### Formation energy, density of states near the Fermi level and volume per atom of crystals of space group P4/nmm

The table below gives the formation energy, density of states near the Fermi level and volume per atom of 7 crystals of space group P4/nmm, calculated with r2SCAN+rVV10 in VASP 6.6.1.

```
crystal  formation energy (eV/atom)  DOS within 0.2 eV of the Fermi level (states/eV per atom)  volume per atom (Å³)
TaMoN                         -0.94                                                       0.25                12.328
TaRuN                         -0.74                                                       0.58                11.938
CdCuO2                        -0.68                                                       0.26                12.463
ScHfSn                        -0.59                                                       0.56                23.110
NiSe                          -0.25                                                       1.28                17.612
ScHfAl                        -0.22                                                       0.84                21.840
SiSnTe                         0.22                                                       0.37                24.836
```

- The formation energy ranges from -0.94 eV/atom for TaMoN up to 0.22 eV/atom for SiSnTe.
- Taken as a whole, the table suggests that a larger volume per atom usually accompanies a higher formation energy.
- TaRuN and TaMoN illustrate an exception: the formation energy of TaRuN (-0.74 eV/atom) is higher than that of TaMoN (-0.94 eV/atom), but the volume per atom of TaRuN (11.938 Å³) is smaller than that of TaMoN (12.328 Å³).